For 8 crystals that contain sulfur, I calculated the band gaps with revPBE as implemented in FLEUR MaX-R8.1. The results are collected in the following table. I took the geometries from a prior relaxation with PBEsol. The column with the mean atomic mass is determined by the formula of each crystal rather than by the calculations. With revPBE, calculated band gaps usually come out smaller than experiment.

| crystal | mean atomic mass (u) | band gap (eV) |
|---|---|---|
| LiTiS2 (P-3m1) | 29.7 | 0.00 |
| MnS2 (Pa-3) | 39.7 | 0.00 |
| CuInS2 (R-3m) | 60.6 | 1.12 |
| SnSeS (R3m) | 76.6 | 0.59 |
| CrCdTeS (P3m1) | 81.0 | 0.00 |
| Cd3HgS4 (Cm) | 83.3 | 0.85 |
| Sn2TeS (Cm) | 99.3 | 0.00 |
| Pb8Se5S3 (P2/m) | 134.3 | 0.24 |

The band gap and the mean atomic mass do not appear to be related in any clear way here.